Calculations with HSE06@PBE in GPAW provided the minimum direct gaps of the 15 crystals of space group I4/m collected in the following table. Structural relaxation preceded these calculations and was performed with PBEsol. The mean atomic mass requires no calculation of the crystal, since it is fixed by the chemical formula.

```
crystal,mean atomic mass (u),minimum direct gap (eV)
Mg4ZnO5,24,5.6
Ca2ZrSnO6,39,6.1
Sr2CaMoO6,41,4.3
Zr4HfO10,47,5.7
Sr2ZrSnO6,48,6.0
Ba2CaTeO6,54,5.2
HfGe2SnO6,54,3.1
Sr2ZrHfO6,54,5.9
Sr2NbBiO6,57,3.5
Ba2CaWO6,59,4.8
HfGeO3,60,3.0
SnS2,61,1.1
Sr2HfPbO6,66,4.2
HfSnO3,69,2.4
HfPbO3,87,3.4
```

Among the crystals in the table, Ca2ZrSnO6 has the largest minimum direct gap, at 6.1 eV, and SnS2 has the smallest minimum direct gap, at 1.1 eV. The table shows a tendency for the mean atomic mass to decrease as the minimum direct gap increases, such that crystals with a larger minimum direct gap mostly have a lower mean atomic mass.

One deviation concerns Sr2ZrHfO6 and Sr2CaMoO6. The minimum direct gap is larger for Sr2ZrHfO6, at 5.9 eV against 4.3 eV, but the mean atomic mass of Sr2ZrHfO6, 54 u, is higher than that of Sr2CaMoO6, 41 u. For the crystals HfGeO3 3.0 eV, HfSnO3 2.4 eV, HfPbO3 3.4 eV, related by substitution of one element down a group of the periodic table, the minimum direct gap follows no monotonic course. Taken as a group, the 4 crystals that contain zirconium reach a mean minimum direct gap of 5.9 eV. The mean for the rest of the table is 3.7 eV. Whether each of these crystals can be made is not settled by calculations of this type, and some have so far been described only on paper.